Here are densities of states near the Fermi level for 9 crystals of space group Pmn2_1. The calculations used LDA and were carried out in SIESTA. The structures used here come from an earlier relaxation with r2SCAN. The mean atomic mass is not a result of the calculations. It follows from the formula.

| crystal | DOS within 0.2 eV of the Fermi level (states/eV per atom) | mean atomic mass (u) |
|---|---|---|
| InPd2Bi | 0.439 | 134 |
| InPd2Sb | 0.291 | 112 |
| InPd2As | 0.294 | 101 |
| InPd2P | 0.280 | 90 |
| PdPtSi2 | 0.268 | 89 |
| NiPtSi2 | 0.264 | 77 |
| GaNiPdAs | 0.323 | 77 |
| TiWSi2 | 0.474 | 72 |
| ZrNiSi2 | 0.301 | 52 |

The density of states near the Fermi level does not follow the mean atomic mass in any clear way here. The density of states near the Fermi level ranges from 0.264 states/eV per atom for NiPtSi2 to 0.474 states/eV per atom for TiWSi2.